Using CP2K, rev-vdW-DF2 calculations were carried out for 8 crystals that contain caesium. The table holds their calculated density and transverse speed of sound.

\begin{tabular}{lrrr}
\hline
crystal & structure & density (g/cm³) & transverse speed of sound (km/s) \\
\hline
CsSr4 & R-3m & 2.7 & 1.4 \\
CsF & rock salt & 4.6 & 1.6 \\
CsRbPdIBr5 & Imm2 & 4.6 & 1.2 \\
CsSrBrCl2 & P4mm & 3.2 & 1.7 \\
CsRbNaScF6 & P4/nmm & 3.9 & 2.5 \\
CsCdBr3 & cubic perovskite & 4.7 & 1.7 \\
CsSrBr2Cl & Pm & 3.4 & 1.6 \\
CsRbCd2Br6 & Fm-3m & 4.5 & 1.7 \\
\hline
\end{tabular}

The density was highest for CsCdBr3, with 4.7 g/cm³, and lowest for CsSr4, with 2.7 g/cm³. The density and the transverse speed of sound showed no evident connection across these crystals. Averaged over the 3 crystals that contain strontium, the density was 3.1 g/cm³, against 4.5 g/cm³ for the rest.